Calculated c-axis Drude plasma energy, elastic constant C12 and c-axis phonon-limited resistivity at 300 K of crystals that contain tantalum

Using PBEsol as implemented in the unnamed plane-wave code, we computed the c-axis Drude plasma energy, elastic constant C12 and c-axis phonon-limited resistivity at 300 K of 10 crystals that contain tantalum. The table below summarizes these values. These results do not indicate whether each crystal can be made in practice, and some of the structures exist only on paper.

```
crystal   structure  c-axis Drude plasma energy (eV)  C12 (GPa)  c-axis phonon-limited resistivity at 300 K (μΩ cm)
TaWMoAs3       P3m1                              4.9      118.2                                               17.84
TaCu2        P6/mmm                              7.5      122.9                                                4.69
Ta2NbVC2       P3m1                              2.5      149.3                                               29.39
TaNbC          P3m1                              3.2      158.5                                               18.68
ZrTaN2        P-6m2                              5.8      187.5                                               13.22
TaW2N3        P-6m2                              5.4      189.6                                               47.20
Ta2NbCN2       P3m1                              1.5      205.0                                              109.03
Ta2VN3        P-62m                              3.0      233.6                                               23.27
TaMoCO         P3m1                              2.6      244.5                                              182.91
Ta2MoN3         P-6                              4.1      259.3                                               47.18
```

The elastic constant C12 ranges from 118.2 GPa for TaWMoAs3 up to 259.3 GPa for Ta2MoN3. In general, the elastic constant C12 is higher where the c-axis phonon-limited resistivity at 300 K is higher, although the trend is not strict.

The trend does not hold for Ta2NbVC2 and ZrTaN2. Although the c-axis phonon-limited resistivity at 300 K of Ta2NbVC2, 29.39 μΩ cm, is higher than that of ZrTaN2, 13.22 μΩ cm, its elastic constant C12 is lower, at 149.3 GPa against 187.5 GPa. For the 5 crystals that contain nitrogen, the mean elastic constant C12 comes to 215.0 GPa, against 158.7 GPa for all others.